# Results for crystals of space group R-3m that contain copper: longitudinal speed of sound, formation energy and entropy at 298 K

For 7 crystals of space group R-3m that contain copper, longitudinal speed of sound, formation energy and entropy at 298 K were calculated with PBEsol in Quantum ESPRESSO. The table sums up what came out.

| crystal | longitudinal speed of sound (km/s) | formation energy (eV/atom) | entropy at 298 K (J/(K·mol of atoms)) |
|---|---|---|---|
| AlCu | 5.683 | −0.1188 | 30 |
| InCuO2 | 5.381 | −1.1806 | 24 |
| GaCuO2 | 6.333 | −1.3830 | 21 |
| Ba2CuIO2 | 3.527 | −2.0158 | 37 |
| Ba2CuClO2 | 3.866 | −2.1589 | 34 |
| LaCuO2 | 5.167 | −2.3265 | 28 |
| CuScO2 | 6.753 | −2.4289 | 22 |

In most cases a higher entropy at 298 K goes along with a lower longitudinal speed of sound. AlCu goes against this: its entropy at 298 K is higher than that of InCuO2 (30 J/(K·mol of atoms) against 24 J/(K·mol of atoms)), yet its longitudinal speed of sound is higher (5.683 km/s against 5.381 km/s).